## Calculated substitution energy and density of states near the Fermi level of manganese-doped crystals

Calculations with LDA in VASP 6.6.1 gave substitution energy and density of states near the Fermi level for 8 manganese-doped crystals. The results are listed below.

| crystal | crystal structure | defect | substitution energy (eV) | DOS within 0.4 eV of the Fermi level (states/eV per atom) |
|---|---|---|---|---|
| Ru3OsB8 | Amm2 | Mn-doped, cell of 36 atoms | -0.45 | 0.224 |
| NiSi2 | fluorite | Mn-doped, cell of 24 atoms | -0.24 | 0.238 |
| CoNi3Si8 | P4/mmm | Mn-doped, cell of 48 atoms | -0.20 | 0.185 |
| FeCoNi2B4 | Pm | Mn-doped, cell of 32 atoms | 0.11 | 0.414 |
| Ti3V2Si3 | P6_3/mcm | Mn-doped, cell of 32 atoms | 0.23 | 0.702 |
| AlCu | R-3m | Mn-doped, cell of 32 atoms | 0.38 | 0.359 |
| TiCoNiSi6 | I4mm | Mn-doped, cell of 36 atoms | 1.14 | 0.407 |
| V3Ir | Pm-3n | Mn-doped, cell of 32 atoms | 1.15 | 0.772 |

Mn-doped V3Ir has the highest density of states near the Fermi level in the table, 0.772 states/eV per atom. The lowest density of states near the Fermi level belongs to Mn-doped CoNi3Si8, with 0.185 states/eV per atom. Where the density of states near the Fermi level is higher, the substitution energy is mostly higher too. Mn-doped FeCoNi2B4 does not follow this. Its density of states near the Fermi level is higher than that of Mn-doped AlCu, 0.414 states/eV per atom against 0.359 states/eV per atom. Yet its substitution energy is lower: 0.11 eV against 0.38 eV. The crystals that contain nickel number 4. Their density of states near the Fermi level is 0.311 states/eV per atom on average, against 0.514 states/eV per atom for the others. All defects are neutral. Energies refer to exchange of atoms with the pure elements.